**Change in volume per atom, maximum gap near the Fermi level and distance to the site's neighbours for a set of point defects in crystals that contain tellurium**

The following 12 point defects in crystals that contain tellurium were calculated with r2SCAN+rVV10 in VASP, and the table gives their change in volume per atom, maximum gap near the Fermi level and distance to the site's neighbours.

| crystal | crystal structure | defect | change in volume (%) | max. gap near the Fermi level (eV) | mean distance to neighbours (Å) |
|---|---|---|---|---|---|
| Ge4TeSeS2 | Pm | 12.5% Ga | -2.2 | 0.21 | 2.582 |
| SnSb2Te4 | R-3m | Bi-doped, cell of 28 atoms | 0.4 | 0.25 | 3.156 |
| GeSb2Te4 | R3m | Bi-doped, cell of 28 atoms | 0.6 | 0.29 | 3.125 |
| W2Te2SeS | P3m1 | Cl-doped, cell of 24 atoms | -1.7 | 0.32 | 2.490 |
| Mo2TeSe2S | P3m1 | 12.5% Cl | 0.0 | 0.36 | 2.538 |
| Mo4Te5S3 | Cm | I-doped, cell of 24 atoms | 2.7 | 0.37 | 2.797 |
| Cd3HgTe4 | R3m | Sb-doped, cell of 32 atoms | -0.3 | 0.40 | 2.738 |
| GeBi2Te4 | R3m | 6.25% As | -2.6 | 0.43 | 3.074 |
| Sc4GeTe7 | P-3m1 | Sb-doped, cell of 36 atoms | -0.8 | 0.59 | 2.981 |
| Ge2Sb2Te5 | P-3m1 | 20% Cl | -2.5 | 0.64 | 2.926 |
| WMo3Te7Se | P3m1 | Cr-doped, cell of 48 atoms | -0.3 | 0.64 | 2.644 |
| IrTe6I3 | R-3c | Pt-doped, cell of 40 atoms | 0.0 | 0.97 | 2.725 |

I-doped Mo4Te5S3 has the largest change in volume per atom in this set (2.7 %). The smallest value is that of GeBi2Te4 with 6.25% As (-2.6 %). Within this set, the maximum gap near the Fermi level does not follow the change in volume per atom in any evident way. A mean change in volume per atom of 0.8 % is found for the 3 crystals that contain molybdenum, and one of -1.0 % for the rest.